What you see in the table are the net spin moment per atom and band gap of 10 single layers that contain bromine, calculated with PBEsol using FLEUR MaX-R8.1.

| crystal | net moment per atom (μB) | band gap (eV) |
|---|---|---|
| CoBrCl | 1.0 | 0.0 |
| CoPd5Br2 | 0.5 | 0.0 |
| FeBr2 | 1.3 | 0.0 |
| TiBr3 | 0.2 | 0.0 |
| RuBr3 | 0.2 | 0.0 |
| CrGaS2Br2 | 0.5 | 0.4 |
| CrFeBr6 | 0.2 | 0.4 |
| CdNi2Br6 | 0.4 | 0.8 |
| CrBr3 | 0.8 | 1.5 |
| CrGaBr6 | 0.4 | 1.6 |

In this table there is no clear connection between the band gap and the net spin moment per atom.